Crystals that contain platinum: calculated minimum direct gaps

The values in the table were obtained from HSE06 calculations in VASP and cover the minimum direct gaps of 10 crystals that contain platinum. Structural relaxation had been carried out earlier with r2SCAN, and the relaxed structures were used as given. The mean atomic mass was taken from the chemical formula and was not calculated.

```
crystal         structure  mean atomic mass (u)  minimum direct gap (eV)
PtSnS4               P2/m                 73.67                    0.625
HfPtSn2Se8           C2/m                103.56                    0.748
Ti4PdPt3Sn4         P-43m                113.16                    1.090
Pt2PN3               P2_1                 77.19                    1.242
Cs2PtI6             Fm-3m                135.81                    1.376
HfPt2SnS8            C2/m                 78.65                    1.774
Rb2PtC2             P-3m1                 78.01                    1.785
ZrPtGe       half-Heusler                119.64                    2.471
Tl2PtCl6            Fm-3m                 90.73                    2.752
Cs2PtH3F3            Fmm2                 57.88                    4.239
```

The mean atomic mass did not follow the minimum direct gap in any clear way across these crystals. A mean minimum direct gap of 1.059 eV was found for the 4 crystals that contain tin, and one of 2.311 eV for all others.

It should be kept in mind that calculations of this kind do not establish that every crystal here can be made. Some are known only on paper.